Calculations with LDA+U in the unnamed plane-wave code provide the mean nearest-neighbour distance, band gap and density of 6 crystals of space group R-3m, which are given in the table below. The mean atomic mass is included for reference. It is derived from the formula, not from the calculations.

```
crystal,mean nearest-neighbour distance (Å),mean atomic mass (u),band gap (eV),density (g/cm³)
CuScO2,1.890,35.12,3.4,4.766
NiO,2.057,37.35,2.7,7.130
InCuO2,1.914,52.59,1.2,6.573
YNbC2,2.285,51.46,0.0,6.752
LaNbC2,2.333,63.96,0.0,7.587
LuNbC2,2.255,72.97,0.0,10.156
```

LaNbC2 shows the largest mean nearest-neighbour distance in the table (2.333 Å), while the smallest belongs to CuScO2 (1.890 Å). In general, a larger mean nearest-neighbour distance goes together with a smaller band gap. Not every pair follows this pattern. For NiO the mean nearest-neighbour distance is 2.057 Å and for InCuO2 it is 1.914 Å, so NiO has the larger mean nearest-neighbour distance, yet the band gap of NiO, 2.7 eV, is larger than the 1.2 eV of InCuO2.